For 12 crystals of four elements, density and volume per atom were calculated with MACE-MPA-0 using MACE. The results are given below. Unlike the other quantities, the mean atomic mass requires no calculation of the crystal. It is fixed by the formula.

```
crystal	structure	density (g/cm³)	mean atomic mass (u)	volume per atom (Å³)
KNa2AuO2	Pnnm	4.606	52.3	18.872
GaInCu2Te4	I-4	5.722	102.8	29.819
CoNiRuGe6	Imm2	7.511	72.7	16.078
BaMgAsCl	P4/nmm	3.908	68.0	28.892
Sr2HfGeO6	Fm-3m	6.878	52.2	12.610
GaTlTeSe	Ima2	6.535	120.2	30.534
TaBi2SbO8	Pmmm	8.001	70.7	14.677
SnPb2Se2S	I4mm	7.038	120.5	28.436
Y2AlSi2Pb	C2/m	5.828	78.0	22.232
La2ZnSiO6	P4/mmm	6.727	46.7	11.535
Mg2ZnCdO4	Pm	4.525	36.3	13.320
Ti2PdPtSi4	Pm	7.261	63.7	14.567
```

Of all entries, GaTlTeSe has the largest volume per atom, 30.534 Å³, and La2ZnSiO6 the smallest, 11.535 Å³. The data show a tendency for a higher mean atomic mass to go with a larger volume per atom. The tendency does not hold for CoNiRuGe6 compared with BaMgAsCl. Although the mean atomic mass of CoNiRuGe6 is higher (72.7 u against 68.0 u), its volume per atom, 16.078 Å³, is smaller than the 28.892 Å³ of BaMgAsCl. The comparison of TaBi2SbO8 with KNa2AuO2 gives a further deviation. Although the mean atomic mass of TaBi2SbO8 is higher (70.7 u against 52.3 u), the volume per atom of TaBi2SbO8 is smaller (14.677 Å³ against 18.872 Å³). Averaged over the 5 crystals that contain oxygen, the volume per atom is 14.203 Å³. Averaged over the rest, it is 24.365 Å³.